**Data set of distance to the site's neighbours and change in volume per atom for point defects in crystals that contain magnesium**

Each row of the table is one of 10 point defects in crystals that contain magnesium, and the columns give the distance to the site's neighbours and change in volume per atom. All values come from calculations with PET-OMat-S, run in UPET.

| crystal | crystal structure | defect | mean distance to neighbours (Å) | change in volume (%) |
|---|---|---|---|---|
| Mg2CdO3 | Immm | 16.7% F | 2.3854 | 7.718 |
| Mg4VN4 | P-43m | 25% C | 2.1972 | 1.695 |
| MgSe | zinc blende | Ca-doped, cell of 54 atoms | 2.7935 | 1.098 |
| MgZnSi2N4 | P2_1 | 6.25% C | 1.7912 | 1.051 |
| Mg2Cd3Se4S | Imm2 | As-doped, cell of 30 atoms | 2.5607 | 0.462 |
| MgTa2O6 | P4_2/mnm | Nb-doped, cell of 36 atoms | 2.0162 | 0.195 |
| MgSn2Pb3Se6 | P3m1 | 11.1% Sb | 2.9684 | −0.171 |
| MgCuSb | half-Heusler | 25% Ag | 2.7022 | −0.328 |
| Mg2CoO4 | spinel | Li-doped, cell of 28 atoms | 2.1321 | −0.474 |
| Mg3ZnCd2Se6 | Cm | 16.7% P | 2.5705 | −1.001 |

The distance to the site's neighbours does not follow the change in volume per atom in any clear way here. The largest change in volume per atom in the table belongs to Mg2CdO3 with 16.7% F, at 7.718 %. The smallest belongs to Mg3ZnCd2Se6 with 16.7% P, at −1.001 %.